Below, the table shows the elastic constant C44 and Young's modulus of 19 crystals that contain magnesium, as we calculate them with PBEsol in Quantum ESPRESSO 7.5.

| crystal | C44 (GPa) | Young's modulus (GPa) |
|---|---|---|
| MgSc3C (Pm-3m) | 63.4 | 125.4 |
| Mg3ZnSeS3 (Pm-3m) | 49.7 | 124.3 |
| Mg3GaC (Pm-3m) | 43.0 | 113.0 |
| Mg3ZnSe4 (Pm-3m) | 40.9 | 105.6 |
| CaMg2AsP (P3m1) | 45.3 | 98.0 |
| MgCdSe2 (R-3m) | 35.9 | 92.2 |
| MgZn2CdO4 (P3m1) | 24.2 | 85.2 |
| MgSiSbN (P3m1) | 11.9 | 74.1 |
| MgGeAs2 (I-42d) | 36.1 | 64.8 |
| MgBeSe2 (P3m1) | 16.5 | 61.2 |
| Na2Mg2CS (P4mm) | 12.8 | 61.1 |
| KMgAs (P4/nmm) | 13.4 | 46.8 |
| MgCdSeS (P3m1) | 13.8 | 43.0 |
| MgCd2TeS2 (P3m1) | 12.2 | 40.7 |
| MgZnCdTe3 (P3m1) | 12.4 | 40.4 |
| MgZnHgTe3 (P3m1) | 12.2 | 39.8 |
| MgCd2Te3 (I-4m2) | 18.1 | 35.5 |
| KMgBi (P4/nmm) | 10.8 | 34.5 |
| MgCdTe2 (P3m1) | 10.3 | 33.1 |

The highest Young's modulus we find is that of MgSc3C, 125.4 GPa, and the lowest Young's modulus is that of MgCdTe2, 33.1 GPa. Crystals with a higher elastic constant C44 tend to have a higher Young's modulus as well. Compared with MgSiSbN, MgCd2Te3 goes against the trend. It has a higher elastic constant C44, 18.1 GPa instead of 11.9 GPa, and still its Young's modulus of 35.5 GPa is lower than the 74.1 GPa of MgSiSbN. If we split the table, the 5 crystals that contain tellurium reach a mean Young's modulus of 37.9 GPa, and the rest reach 80.7 GPa.